The table lists mean nearest-neighbour distance, electron affinity and minimum direct gap for 8 films with (111) faces, calculated with LDA in Quantum ESPRESSO.

| crystal | crystal structure | film | mean nearest-neighbour distance (Å) | electron affinity (eV) | minimum direct gap (eV) |
|---|---|---|---|---|---|
| CaF2(111) | fluorite | 9.2 Å | 2.294 | 1.538 | 7.1 |
| PbF2(111) | fluorite | 17.0 Å | 2.454 | 2.615 | 4.2 |
| Cs2TeCl6(111) | Fm-3m | 5.8 Å | 2.742 | 3.721 | 2.8 |
| K2Se(111) | antifluorite | 17.2 Å | 3.218 | 1.565 | 2.1 |
| Ag6SeO2(111) | – | 8 Å, Se at the surface | 2.093 | 4.501 | 1.1 |
| Ag6SO2(111) | – | 8 Å, S at the surface | 2.069 | 4.599 | 1.0 |
| Cu2O(111) | Pn-3m | 7.2 Å | 1.808 | 4.470 | 0.7 |
| Ag2O(111) | – | 8 Å, O at the surface | 2.021 | 4.789 | 0.7 |

In most pairs of crystals, the one with the larger minimum direct gap also has the larger mean nearest-neighbour distance. A departure from this pattern is seen for CaF2(111) and K2Se(111). Their minimum direct gaps are 7.1 eV and 2.1 eV, so CaF2(111) has the larger minimum direct gap, but the mean nearest-neighbour distances are 2.294 Å and 3.218 Å, so the mean nearest-neighbour distance of CaF2(111) is smaller. Of all the entries, K2Se(111) reaches the largest mean nearest-neighbour distance and Cu2O(111) the smallest, with 3.218 Å and 1.808 Å respectively.